Calculated mean nearest-neighbour distance and density for a set of crystals of space group C2/m that contain oxygen

Calculations with UPET 0.3.1 at the PET-OMAD-S level supply the mean nearest-neighbour distance and density of the 8 crystals of space group C2/m that contain oxygen assembled in the table.

| crystal | mean nearest-neighbour distance (Å) | density (g/cm³) |
|---|---|---|
| V2O5 | 1.6890 | 3.37 |
| V2CdO6 | 1.7612 | 4.03 |
| MgGeO3 | 1.8054 | 4.42 |
| NbCoO4 | 1.8426 | 5.14 |
| NbAlO4 | 1.8617 | 4.32 |
| Nb2O5 | 1.8619 | 4.53 |
| Ta2O5 | 1.8753 | 5.78 |
| Mg3Zn2O5 | 2.1056 | 4.95 |

Taken together, the entries show the density growing with the mean nearest-neighbour distance in most cases, so that a larger mean nearest-neighbour distance mostly goes with a higher density. One departure from the trend concerns Nb2O5 and NbCoO4. Although the mean nearest-neighbour distance of Nb2O5 is larger, at 1.8619 Å compared with 1.8426 Å, its density is lower, 4.53 g/cm³ against 5.14 g/cm³. At one end of the range of mean nearest-neighbour distances stands Mg3Zn2O5 with 2.1056 Å, at the other V2O5 with 1.6890 Å. With almost matching mean nearest-neighbour distances of 1.8617 Å and 1.8753 Å, NbAlO4 and Ta2O5 nonetheless differ distinctly in density (4.32 g/cm³ versus 5.78 g/cm³).